The values below are calculated, not measured. They give the maximum zone-centre phonon frequencies without LO shift of 16 crystals that contain germanium, from r2SCAN runs in the unnamed plane-wave code. The calculations do not give the mean atomic mass. We obtain it from the formula.

```
crystal              max. phonon at Γ, no LO shift (cm⁻¹)  mean atomic mass (u)
MgGeBi2 (I-42d)                                    232.93                128.72
Zr4PdPt3Ge4 (P-43m)                                240.96                112.26
ZrGe2 (Cmcm)                                       249.93                 78.83
Ge5Sn (Imm2)                                       284.17                 80.31
LiZnGe (P6_3mc)                                    294.97                 48.32
Zr2SiGe (Pmmm)                                     322.64                 70.79
Cs4TiGeCl12 (R-3m)                                 355.46                 59.86
WSiGe (P3_212)                                     361.24                 94.85
SiGe (wurtzite)                                    412.42                 50.36
GeF3 (Fm-3m)                                       629.19                 32.41
MgGeBiN (P3m1)                                     647.62                 79.98
HfGeO4 (P-4m2)                                     740.10                 52.52
TiGeO4 (I-4m2)                                     761.81                 30.75
Ge3Sn3N8 (P-6)                                     869.57                 49.01
HfGeO4 (C2/m)                                      935.68                 52.52
Si2GeN4 (I-42d)                                    942.61                 26.40
```

The maximum zone-centre phonon frequency without LO shift ranges from 232.93 cm⁻¹ for MgGeBi2 to 942.61 cm⁻¹ for Si2GeN4. The table shows a trend. When the maximum zone-centre phonon frequency without LO shift is higher, the mean atomic mass is mostly lower. Among the departures from this tendency is MgGeBiN. Its maximum zone-centre phonon frequency without LO shift of 647.62 cm⁻¹ exceeds the 294.97 cm⁻¹ of LiZnGe, whereas its mean atomic mass (79.98 u) is higher than the 48.32 u found for LiZnGe. Group the crystals that contain nitrogen. There are 3 of them, with a mean maximum zone-centre phonon frequency without LO shift of 819.93 cm⁻¹. The others average 447.81 cm⁻¹.